Band gaps of crystals that contain oxygen

For this table we took 9 crystals that contain oxygen and ran HSE06 calculations in the unnamed plane-wave code to get their band gaps. All the crystal structures had been relaxed beforehand with r2SCAN+rVV10, and those were the structures the calculations used. Mean atomic mass was taken straight from the formula rather than from the calculations.

| crystal | structure | band gap (eV) | mean atomic mass (u) |
|---|---|---|---|
| AgPbBrO | P4/nmm | 1.19 | 102.7 |
| GeSn3O4 | I4mm | 0.61 | 61.6 |
| SrO | rock salt | 4.79 | 51.8 |
| Ge3SnO4 | I4mm | 1.18 | 50.1 |
| PtIClO8 | R3 | 1.10 | 44.1 |
| Ga2Fe2O5 | P-3m1 | 0.00 | 36.8 |
| PdIClO8 | R3 | 0.00 | 36.1 |
| NiO2 | I4_1/amd | 0.00 | 30.2 |
| CaO | rock salt | 5.31 | 28.0 |

We looked for a link between band gap and mean atomic mass and, for these crystals, did not find a clear one. For AgPbBrO and Ge3SnO4 the band gap was practically the same (1.19 eV and 1.18 eV), while the mean atomic mass was not, with 102.7 u for AgPbBrO and 50.1 u for Ge3SnO4.